Crystals that contain germanium: minimum direct gaps

Calculated with PBE in FLEUR, the minimum direct gaps of 14 crystals that contain germanium are listed here. All calculations use structures relaxed with PBEsol. The mean atomic masses are fixed by the formulas and were not calculated.

| crystal | structure | mean atomic mass (u) | minimum direct gap (eV) |
|---|---|---|---|
| SiGe5 | P-3m1 | 65 | 0.26 |
| Ge3TeSeS | P3m1 | 76 | 0.37 |
| CsGeBr3 | R3m | 89 | 0.50 |
| Ca2Ge | antifluorite | 51 | 0.54 |
| CdGeP2 | I-42d | 62 | 0.89 |
| SiGe2 | Imm2 | 58 | 1.06 |
| SrSiGePbO6 | Pmmm | 49 | 1.13 |
| Si2Ge | P-3m1 | 43 | 1.22 |
| ZnGeP2 | I-42d | 50 | 1.37 |
| GeC | R-3m | 42 | 1.76 |
| GeSiC2 | P-4m2 | 31 | 1.86 |
| Hf2GeSnO8 | Immm | 56 | 2.08 |
| Cs2GeCl6 | Fm-3m | 61 | 2.22 |
| ZrGeO4 | Pc | 38 | 3.63 |

As a rule, though not in every case, the crystals with a higher mean atomic mass have a smaller minimum direct gap. An exception is Cs2GeCl6. Its mean atomic mass, 61 u, is higher than that of SrSiGePbO6, 49 u, but its minimum direct gap, 2.22 eV, is larger than the 1.13 eV of SrSiGePbO6. For the 3 crystals that contain oxygen, the minimum direct gap averages 2.28 eV. The remaining crystals average 1.10 eV.